The maximum atomic spin moment, distance to the site's neighbours, change in volume per atom and gap between filled and empty levels of 6 fluorine-doped crystals appear in the table that follows. They come from calculations with r2SCAN, carried out in the unnamed plane-wave code.

| crystal | crystal structure | defect | max. spin moment of an atom (μB) | mean distance to neighbours (Å) | change in volume (%) | gap between filled and empty levels (eV) |
|---|---|---|---|---|---|---|
| Zr2HfTiO8 | P2 | F-doped, cell of 48 atoms | 0.21 | 2.2383 | 0.76 | 0.000 |
| NiMoO4 | P2/c | F-doped, cell of 24 atoms | 1.62 | 2.0759 | 0.97 | 0.000 |
| MgSc2GeO6 | P2_1/c | F-doped, cell of 40 atoms | 0.13 | 2.2038 | 2.04 | 0.898 |
| Li2GeO3 | Cmc2_1 | F-doped, cell of 36 atoms | 0.14 | 1.9791 | 1.39 | 1.084 |
| SrRuTeO6 | P312 | F-doped, cell of 27 atoms | 1.15 | 2.1837 | 1.02 | 0.338 |
| MgCr2O4 | I4_1/amd | F-doped, cell of 28 atoms | 2.69 | 2.1511 | 1.67 | 0.170 |

Crystals with a larger gap between filled and empty levels tend, on the whole, to have a larger change in volume per atom as well. Compare F-doped Li2GeO3 with F-doped MgSc2GeO6: F-doped Li2GeO3 has the larger gap between filled and empty levels, 1.084 eV as against 0.898 eV, and yet its change in volume per atom (1.39 %) is smaller than that of F-doped MgSc2GeO6 (2.04 %).